Using VASP 6.6.1, the degree of spin polarisation near the Fermi level, maximum atomic spin moment and density of states near the Fermi level of 10 crystals that contain nitrogen were calculated with TPSS. The results are set out in the table below. All structures had first been relaxed with PBE, and the calculations were then done on them.

```json
[
  {"crystal": "RbAlCuN2", "structure": "P-4m2", "degree of spin polarisation (%)": 32.97, "max. spin moment of an atom (μB)": 0.36, "DOS within 0.2 eV of the Fermi level (states/eV per atom)": 0.33},
  {"crystal": "ScV2IN2", "structure": "P-6m2", "degree of spin polarisation (%)": 3.67, "max. spin moment of an atom (μB)": 0.62, "DOS within 0.2 eV of the Fermi level (states/eV per atom)": 0.74},
  {"crystal": "Hf4VCN4", "structure": "R3m", "degree of spin polarisation (%)": 37.84, "max. spin moment of an atom (μB)": 1.18, "DOS within 0.2 eV of the Fermi level (states/eV per atom)": 0.46},
  {"crystal": "Hf2VN3", "structure": "I4/mmm", "degree of spin polarisation (%)": 8.64, "max. spin moment of an atom (μB)": 1.41, "DOS within 0.2 eV of the Fermi level (states/eV per atom)": 0.34},
  {"crystal": "Mg2Mn6CN", "structure": "P4/mmm", "degree of spin polarisation (%)": 39.20, "max. spin moment of an atom (μB)": 2.26, "DOS within 0.2 eV of the Fermi level (states/eV per atom)": 0.87},
  {"crystal": "Ti4Cr2CN", "structure": "P-3m1", "degree of spin polarisation (%)": 7.55, "max. spin moment of an atom (μB)": 2.39, "DOS within 0.2 eV of the Fermi level (states/eV per atom)": 0.60},
  {"crystal": "Hf4Cr2CN", "structure": "P-3m1", "degree of spin polarisation (%)": 3.92, "max. spin moment of an atom (μB)": 2.60, "DOS within 0.2 eV of the Fermi level (states/eV per atom)": 0.62},
  {"crystal": "Hf2CrN3", "structure": "I4/mmm", "degree of spin polarisation (%)": 9.40, "max. spin moment of an atom (μB)": 2.60, "DOS within 0.2 eV of the Fermi level (states/eV per atom)": 0.35},
  {"crystal": "Mn6Co2CN", "structure": "P4/mmm", "degree of spin polarisation (%)": 34.80, "max. spin moment of an atom (μB)": 2.63, "DOS within 0.2 eV of the Fermi level (states/eV per atom)": 0.70},
  {"crystal": "Mn6Hg2CN", "structure": "P4/mmm", "degree of spin polarisation (%)": 40.65, "max. spin moment of an atom (μB)": 3.25, "DOS within 0.2 eV of the Fermi level (states/eV per atom)": 0.57}
]
```

Ordering the crystals by density of states near the Fermi level does not bring any evident order to their maximum atomic spin moment. Of all the crystals listed, Mg2Mn6CN has the highest density of states near the Fermi level (0.87 states/eV per atom) and RbAlCuN2 the lowest (0.33 states/eV per atom).